### Calculated energy above the bulk and mean nearest-neighbour distance of single layers

The table lists the energy above the bulk and mean nearest-neighbour distance of 6 single layers, calculated with PBEsol+D3(BJ) in VASP.

| crystal | energy above the bulk (J/m²) | mean nearest-neighbour distance (Å) |
|---|---|---|
| As2TeC2 | 1.064 | 2.0669 |
| GeSeS | 0.577 | 2.4596 |
| SnS2 | 0.507 | 2.5613 |
| CdCl2 | 0.279 | 2.6218 |
| InSbTe2S | 0.652 | 2.8110 |
| BiSbTe2Se | 0.769 | 2.9407 |

For these crystals, knowing the energy above the bulk says little about the mean nearest-neighbour distance. Of all crystals listed, BiSbTe2Se has the largest mean nearest-neighbour distance (2.9407 Å), while As2TeC2 has the smallest mean nearest-neighbour distance (2.0669 Å).